### Calculated maximum atomic spin moment and maximum gap near the Fermi level of lead-doped crystals

In the following table I have gathered the maximum atomic spin moment and maximum gap near the Fermi level of 9 lead-doped crystals, which were obtained from PBEsol calculations carried out in Quantum ESPRESSO.

| crystal | crystal structure | defect | max. spin moment of an atom (μB) | max. gap near the Fermi level (eV) |
|---|---|---|---|---|
| LiCl | rock salt | Pb-doped, cell of 32 atoms | 0.23 | 4.1 |
| LaYAl2O6 | R32 | Pb-doped, cell of 40 atoms | 0.14 | 2.1 |
| Li4NCl | C2/m | Pb-doped, −1.5% biaxial strain in the (10-10) plane, cell of 24 atoms | 0.06 | 0.3 |
| YAl2GaN4 | P-42m | Pb-doped, cell of 32 atoms | 0.13 | 0.8 |
| AlGaIn2O6 | R3 | Pb-doped, cell of 40 atoms | 0.14 | 1.1 |
| Al2GaN3 | Cm | Pb-doped, cell of 36 atoms | 0.16 | 1.7 |
| GaAlN2 | P3m1 | Pb-doped, cell of 36 atoms | 0.17 | 1.5 |
| Al2O3 | R-3c | Pb-doped, cell of 40 atoms | 0.14 | 2.9 |
| AlP | zinc blende | Pb-doped, cell of 32 atoms | 0.09 | 1.1 |

Of all the crystals in the table, Pb-doped LiCl has the largest maximum gap near the Fermi level at 4.1 eV, while Pb-doped Li4NCl has the smallest maximum gap near the Fermi level at 0.3 eV. There is a tendency in the table for a larger maximum atomic spin moment to go together with a larger maximum gap near the Fermi level, even if not every crystal fits it. An example that breaks the trend is Pb-doped GaAlN2, whose maximum atomic spin moment of 0.17 μB is larger than the 0.14 μB of Pb-doped Al2O3, but whose maximum gap near the Fermi level of 1.5 eV is smaller than the 2.9 eV of Pb-doped Al2O3. A mean maximum gap near the Fermi level of 1.1 eV is found for the 4 crystals that contain nitrogen, against 2.3 eV for all the others.